The table below lists the density and minimum direct gap of 12 crystals that contain sulfur, which I calculated with LDA in CP2K. The mean atomic mass in the table is not a result of the calculations. It follows directly from the formula.

| crystal | density (g/cm³) | mean atomic mass (u) | minimum direct gap (eV) |
|---|---|---|---|
| InAs3Se3S3 (R3m) | 5.34 | 67.3 | 0.23 |
| FeS2 (Pa-3) | 5.36 | 40.0 | 0.25 |
| Zn5Te4S (R3m) | 5.65 | 86.9 | 0.45 |
| Ge2As2Te4S (R3m) | 6.11 | 93.1 | 0.46 |
| Ga4Te2SeS (Pm) | 5.19 | 80.6 | 0.56 |
| Ga3InSe2S2 (P3m1) | 4.86 | 68.3 | 0.86 |
| Zn2CdSeS2 (I-4m2) | 4.96 | 64.4 | 1.17 |
| ScAl2InS6 (Cm) | 3.40 | 40.6 | 1.55 |
| YTlS2 (R-3m) | 6.12 | 89.4 | 2.18 |
| Al2SeS (P-6m2) | 3.06 | 41.2 | 2.25 |
| Na2S (antifluorite) | 1.98 | 26.0 | 2.42 |
| CaS (rock salt) | 2.74 | 36.1 | 2.99 |

If we sort the table by minimum direct gap, InAs3Se3S3 comes at one end with 0.23 eV and CaS at the other with 2.99 eV. As a rough rule, the larger the minimum direct gap, the lower the density, with some exceptions. Not every pair fits. For YTlS2 and InAs3Se3S3 the minimum direct gap is 2.18 eV and 0.23 eV, the density 6.12 g/cm³ and 5.34 g/cm³, so YTlS2 has the higher density in spite of its larger minimum direct gap.

I expect the volumes from LDA to be slightly too small, and the densities correspondingly slightly too high.